**Numerical results for crystals that contain zinc: formation energy, band gap, density and volume per atom**

The table lists the calculated formation energy, band gap, density and volume per atom of 10 crystals that contain zinc. All values were obtained with PBE in VASP.

| crystal | structure | formation energy (eV/atom) | band gap (eV) | density (g/cm³) | volume per atom (Å³) |
|---|---|---|---|---|---|
| LiZn | Cmmm | -0.1994 | 0.000 | 4.08 | 14.7 |
| Lu2Zn17 | R-3m | -0.1875 | 0.000 | 8.03 | 15.9 |
| Zn3Cu3P4 | P-43m | 0.0307 | 0.000 | 5.00 | 16.9 |
| Zn2Hg2Te3Se | Pmm2 | -0.3234 | 0.000 | 6.55 | 31.5 |
| Zn2NiTe3 | Imm2 | -0.2573 | 0.000 | 5.78 | 27.4 |
| Mg2ZnCdO4 | Imm2 | -1.8633 | 0.657 | 5.50 | 11.0 |
| Zn7Te2Se2S3 | Imm2 | -0.6436 | 0.871 | 4.86 | 23.6 |
| CdZnS2 | Cm | -0.7108 | 1.468 | 4.37 | 23.0 |
| MgZnSn2O6 | Pmc2_1 | -1.7537 | 1.481 | 6.15 | 11.4 |
| ScZn2Al3O8 | Cm | -2.6068 | 2.800 | 4.31 | 10.6 |

Ordering the crystals by band gap shows that the formation energy is generally lower where the band gap is larger. The tendency does not hold for CdZnS2 compared with Mg2ZnCdO4. Although the band gap of CdZnS2 is larger, at 1.468 eV against 0.657 eV, its formation energy of -0.7108 eV/atom is higher than the -1.8633 eV/atom of Mg2ZnCdO4. For the 3 crystals that contain oxygen, the mean band gap is 1.646 eV. The remaining entries average 0.334 eV.